Table of density and volume per atom for crystals that contain selenium

This step of the workflow collects the density and volume per atom of 10 crystals that contain selenium, each calculated with WC using SIESTA 5.4.2.

```
crystal             density (g/cm³)  volume per atom (Å³)
GeSe2 (P3_121)                  4.8                 26.67
Cd5Se2S3 (R-3m)                 6.5                 21.00
ZrHfSeC (R3m)                   9.3                 16.10
Li2CrSe2 (P-4m2)                3.5                 20.98
Pb4Te2SeS (P4/mmm)              8.0                 30.82
ZrSe2 (Pca2_1)                  6.1                 22.60
GaInSe2 (I4/mcm)                5.6                 25.27
Pb5Se2S3 (R-3m)                 7.9                 27.27
Cd4TeSeS2 (Pm)                  5.4                 27.89
ZnSe2 (Pa-3)                    5.9                 20.80
```

Of the crystals in the table, ZrHfSeC has the highest density, at 9.3 g/cm³, and Li2CrSe2 has the lowest, at 3.5 g/cm³. The values in the table do not show any clear tendency linking the density with the volume per atom. To obtain the density, the workflow divides the mean atomic mass in u by the volume per atom in Å³ and multiplies the result by 1.6605, which converts it to g/cm³.